# Table: defect formation energy, maximum shift of a host atom and outward shift of the neighbours of point defects in crystals that contain tantalum

Below are 17 point defects in crystals that contain tantalum. Their defect formation energy, maximum shift of a host atom and outward shift of the neighbours come from calculations with LDA, run in VASP.

\begin{tabular}{lrrrrr}
\hline
crystal & crystal structure & defect & defect formation energy (eV) & max. shift of a host atom (Å) & mean outward shift of neighbours (Å) \\
\hline
TaNbO5 & Pm & Nb vacancy, cell of 27 atoms & 16.2 & 1.44 & 0.33 \\
LaTaO4 & Cmc2\_1 & La vacancy, cell of 23 atoms & 12.9 & 0.98 & 0.10 \\
Li2TaNbO6 & R3 & Nb vacancy, cell of 39 atoms & 18.9 & 0.60 & 0.26 \\
TaSbO5 & Pm & O vacancy (next to 2 Sb and 1 Ta), cell of 27 atoms & 4.0 & 0.24 & -0.01 \\
NaTaO3 & P4/mbm & Na vacancy, cell of 29 atoms & 4.6 & 0.13 & 0.08 \\
ZrTaC2 & R-3m & Ta vacancy, cell of 27 atoms & 7.1 & 0.12 & 0.11 \\
TaNbRu6 & P4/mmm & Ta vacancy, cell of 31 atoms & 4.8 & 0.10 & -0.08 \\
HfTaC2 & R-3m & Ta vacancy, cell of 27 atoms & 6.8 & 0.10 & 0.09 \\
TiTaAl4 & Amm2 & Al vacancy (site 1 of 4), cell of 35 atoms & 1.7 & 0.10 & -0.03 \\
TaNbVC3 & P3m1 & V vacancy, cell of 23 atoms & 5.0 & 0.10 & 0.04 \\
TaSiC2 & P3m1 & Ta vacancy (site 2 of 3), cell of 35 atoms & 4.3 & 0.09 & 0.02 \\
TiTaCo6 & P4/mmm & Co vacancy (next to 8 Co and 4 Ti), cell of 31 atoms & 2.5 & 0.06 & -0.02 \\
TaNbCN & R3m & N vacancy, cell of 27 atoms & 2.0 & 0.06 & 0.00 \\
TiTaAl6 & Cmmm & Ti-on-Al antisite (site 3 of 3), +1.5\% biaxial strain in the (001) plane, cell of 32 atoms & 0.4 & 0.05 & 0.00 \\
Ti2TaRu3 & P4/mmm & Ta-on-Ti antisite, cell of 24 atoms & 1.1 & 0.03 & 0.02 \\
Ta2NbN3 & P-6 & Ta-on-Nb antisite, cell of 36 atoms & 0.0 & 0.01 & -0.01 \\
TaWMoP3 & P3m1 & Mo-on-W antisite, cell of 24 atoms & -0.5 & 0.01 & 0.00 \\
\hline
\end{tabular}

For most crystals here, the outward shift of the neighbours and the defect formation energy change in the same direction. A larger outward shift of the neighbours usually comes with a higher defect formation energy. The tendency does not hold everywhere. Take the Ta-on-Ti antisite in Ti2TaRu3 and the Ta vacancy in TaNbRu6. The outward shift of the neighbours of the Ta-on-Ti antisite in Ti2TaRu3 is 0.02 Å and that of the Ta vacancy in TaNbRu6 is -0.08 Å, so the Ta-on-Ti antisite in Ti2TaRu3 has the larger outward shift of the neighbours. Even so, the defect formation energy of the Ta-on-Ti antisite in Ti2TaRu3 is lower than that of the Ta vacancy in TaNbRu6, 1.1 eV compared with 4.8 eV. All defects here carry no charge, and their energies refer to atoms exchanged with the pure elements.